Below you will find 7 crystals of space group P6_3/m, together with their density and volume per atom. These numbers were calculated using VASP 6.6.1 and LDA. The mean atomic mass is fixed by the formula alone, so it does not depend on the calculations.

<table>
<tr><th>crystal</th><th>mean atomic mass (u)</th><th>density (g/cm³)</th><th>volume per atom (Å³)</th></tr>
<tr><td>YH3O3</td><td>19.99</td><td>4.13</td><td>8.036</td></tr>
<tr><td>Si3N4</td><td>20.04</td><td>3.22</td><td>10.328</td></tr>
<tr><td>Sn3N4</td><td>58.88</td><td>6.03</td><td>16.224</td></tr>
<tr><td>KMo3S3</td><td>60.45</td><td>5.09</td><td>19.728</td></tr>
<tr><td>KMo3Se3</td><td>80.55</td><td>6.22</td><td>21.510</td></tr>
<tr><td>LaCl3</td><td>61.31</td><td>4.11</td><td>24.782</td></tr>
<tr><td>KMo3Te3</td><td>101.39</td><td>6.74</td><td>24.969</td></tr>
</table>

The largest volume per atom in this table is that of KMo3Te3, 24.969 Å³, while the smallest is that of YH3O3, 8.036 Å³. Broadly speaking, where the volume per atom is larger, the mean atomic mass is higher as well.

Compared with KMo3Se3, LaCl3 has the larger volume per atom (24.782 Å³ against 21.510 Å³), yet its mean atomic mass of 61.31 u is lower than the 80.55 u of KMo3Se3. For KMo3S3 19.728 Å³, KMo3Se3 21.510 Å³, KMo3Te3 24.969 Å³, where a single element moves down its group, the volume per atom rises steadily from one crystal to the next.

With LDA, calculated volumes usually come out slightly too small, so the densities are slightly too high.